Defect formation energy, outward shift of the neighbours and maximum shift of a host atom in point defects in crystals that contain antimony

I calculated the defect formation energy, outward shift of the neighbours and maximum shift of a host atom of 14 point defects in crystals that contain antimony with PET-OMat-S+D3(BJ) in UPET 0.3.1, and the table below lists the results.

```
crystal      crystal structure                                                                                     defect  defect formation energy (eV)  mean outward shift of neighbours (Å)  max. shift of a host atom (Å)
Al4SbP3                   Amm2                                 Sb-on-Al antisite (next to 2 P and 2 Sb), cell of 32 atoms                          2.14                                 0.212                          0.444
Sb2S3                     R-3m        S vacancy (3-fold site), −0.5% biaxial strain in the (0001) plane, cell of 34 atoms                          1.03                                −0.123                          0.131
Li3Sb                 P6_3/mmc      Li vacancy (11-fold site), +2.4% biaxial strain in the (0001) plane, cell of 23 atoms                          0.84                                −0.067                          0.226
AlSbSe3                   P3m1                                                Se vacancy (next to 3 Sb), cell of 34 atoms                          1.37                                −0.143                          0.200
BiSb3Te3Se3                R3m                                                 Sb vacancy (site 3 of 3), cell of 29 atoms                          1.62                                 0.066                          0.189
Ga3SbAsP                  Imm2                                                               Sb vacancy, cell of 29 atoms                          1.51                                −0.527                          0.664
AlGa3Sb4                  Pmm2                                                 Ga vacancy (site 1 of 2), cell of 31 atoms                          1.90                                −0.393                          0.397
Sb2Te2S                    R3m                                           S-on-Sb antisite (3-fold site), cell of 35 atoms                          1.36                                 0.236                          0.428
Sb2Te3                    R-3m  Sb-on-Te antisite (6-fold site), +2% biaxial strain in the (0001) plane, cell of 35 atoms                          0.96                                −0.057                          0.060
In2SbP                    P3m1                                                         Sb-on-P antisite, cell of 36 atoms                          0.11                                 0.202                          0.238
Bi2Sb2Te5Se                 Pm                                Te-on-Sb antisite (next to 1 Se and 5 Te), cell of 30 atoms                          0.77                                −0.001                          0.106
Sb4Te5Se                  C2/m                                                 Te vacancy (site 3 of 3), cell of 29 atoms                          1.71                                −0.196                          0.344
Ga4SbAs3                  Amm2                                                 As vacancy (site 1 of 2), cell of 31 atoms                          2.38                                −0.227                          1.028
Al2In3SbAs4                R3m                                                 In vacancy (site 2 of 3), cell of 29 atoms                          2.37                                −0.421                          0.460
```

I see the maximum shift of a host atom and the defect formation energy rising together in most cases: a crystal with a larger maximum shift of a host atom usually has a higher defect formation energy. The Sb-on-P antisite in In2SbP does not fit this: its maximum shift of a host atom is larger than that of the S vacancy in Sb2S3 (0.238 Å against 0.131 Å), yet its defect formation energy is lower (0.11 eV against 1.03 eV). The Sb vacancy in Ga3SbAsP and the Ga vacancy in AlGa3Sb4 likewise break the pattern. Of the two, the Sb vacancy in Ga3SbAsP has the larger maximum shift of a host atom, 0.664 Å against 0.397 Å for the Ga vacancy in AlGa3Sb4. Even so, the defect formation energy I obtained for the Sb vacancy in Ga3SbAsP, 1.51 eV, is lower than the 1.90 eV of the Ga vacancy in AlGa3Sb4. I get a mean maximum shift of a host atom of 0.717 Å for the 3 crystals that contain arsenic and 0.251 Å for the remaining ones.